## Table of gap between filled and empty levels and maximum shift of a host atom, point defects in crystals that contain carbon

Calculations with r2SCAN in VASP gave the gap between filled and empty levels and maximum shift of a host atom shown here. The set covers 11 point defects in crystals that contain carbon.

```
crystal  crystal structure                                      defect  gap between filled and empty levels (eV)  max. shift of a host atom (Å)
ZnCO3                 R-3c            O interstitial, cell of 41 atoms                                     4.145                           0.73
Si5C3                P-43m            C interstitial, cell of 33 atoms                                     0.466                           0.69
Si5PbC6                 Pm   C vacancy (site 1 of 6), cell of 23 atoms                                     0.000                           0.56
Si6Ge5C                 Cm  Si vacancy (site 3 of 4), cell of 35 atoms                                     0.000                           0.35
AgCNO                  R3m            H interstitial, cell of 33 atoms                                     0.626                           0.35
TiSi4C5                 Cm  Si vacancy (site 4 of 4), cell of 29 atoms                                     0.000                           0.29
HfC            zinc blende           Hf interstitial, cell of 33 atoms                                     0.000                           0.27
SiC            zinc blende                Si vacancy, cell of 31 atoms                                     0.000                           0.17
Ge5C3                P-43m           Cu interstitial, cell of 33 atoms                                     0.000                           0.14
TiC            zinc blende           Cu interstitial, cell of 55 atoms                                     0.000                           0.13
Y3InC                Pm-3m                In vacancy, cell of 34 atoms                                     0.000                           0.08
```

The maximum shift of a host atom spans from 0.08 Å for the In vacancy in Y3InC to 0.73 Å for the O interstitial in ZnCO3. In most cases, where the maximum shift of a host atom is larger, the gap between filled and empty levels is larger. The trend fails for the C vacancy in Si5PbC6 against the H interstitial in AgCNO. Maximum shift of a host atom: 0.56 Å and 0.35 Å. Gap between filled and empty levels: 0.000 eV and 0.626 eV. The gap between filled and empty levels of the C vacancy in Si5PbC6 is smaller despite the larger maximum shift of a host atom.